Table of volume per atom and formation energy, crystals of space group I4/mmm that contain hydrogen

This table holds calculated volume per atom and formation energy for 8 crystals of space group I4/mmm that contain hydrogen. The method was PET-OMAD-S, and the program was UPET 0.3.1. The mean atomic mass is not a calculated result. It follows from the formula.

| crystal | mean atomic mass (u) | volume per atom (Å³) | formation energy (eV/atom) |
|---|---|---|---|
| HgPb2H6 | 69 | 12.157 | 0.4346 |
| CdPb2H6 | 59 | 12.242 | 0.4037 |
| Ba2HgH6 | 53 | 14.308 | -0.3334 |
| MgPb2H6 | 49 | 11.623 | 0.2835 |
| Sr2HgH6 | 42 | 12.364 | -0.3112 |
| Ca2HgH6 | 32 | 10.823 | -0.2561 |
| Li2PdH4 | 18 | 8.960 | -0.3500 |
| TiH2 | 17 | 6.951 | -0.5962 |

Top of the range in formation energy: HgPb2H6, 0.4346 eV/atom. Bottom: TiH2, -0.5962 eV/atom. In most cases, where the formation energy is higher, the mean atomic mass is higher. Compare Ca2HgH6 and Ba2HgH6. Ca2HgH6 has the higher formation energy, -0.2561 eV/atom against -0.3334 eV/atom. Its mean atomic mass, 32 u, is still lower than the 53 u of Ba2HgH6. Among the 3 crystals that contain lead, the mean formation energy is 0.3739 eV/atom. Among the others it is -0.3694 eV/atom. One element changes down a group: Ca2HgH6 -0.2561 eV/atom, Sr2HgH6 -0.3112 eV/atom, Ba2HgH6 -0.3334 eV/atom. The formation energy falls at each step.